**Notes on volume per atom and minimum direct gap of crystals of three elements**

The table below lists the volume per atom and minimum direct gap of 14 crystals of three elements, which I calculated with PBE in VASP 6.6.1.

| crystal | volume per atom (Å³) | minimum direct gap (eV) |
|---|---|---|
| GeSnSe2 (Cm) | 25.964 | 0.2 |
| GaIn5P6 (P31m) | 25.418 | 0.6 |
| MoSBr (F-43m) | 21.244 | 0.8 |
| MgCdO2 (P3m1) | 14.542 | 0.8 |
| MgZn2O3 (P6_3mc) | 12.325 | 1.3 |
| CaBi2O4 (spinel) | 17.934 | 1.8 |
| Cs4Cu6Te5 (P31m) | 41.238 | 2.0 |
| MgZnS2 (Cm) | 21.622 | 2.7 |
| YAuO2 (P6_3/mmc) | 16.824 | 2.8 |
| Mg4ZnO5 (R-3m) | 9.704 | 3.2 |
| ZrHf2O6 (Immm) | 10.974 | 3.5 |
| Cs3ICl2 (P-6m2) | 49.065 | 3.7 |
| TiSi3O8 (P3) | 17.980 | 4.3 |
| TiSi3O8 (P-4) | 17.729 | 4.4 |

Set side by side, the minimum direct gaps and volumes per atom of these crystals show no clear pattern. The volume per atom ranges from 9.704 Å³ for Mg4ZnO5 to 49.065 Å³ for Cs3ICl2.

Measured volumes are usually a little smaller than those from PBE, so measured densities are usually a little higher than these.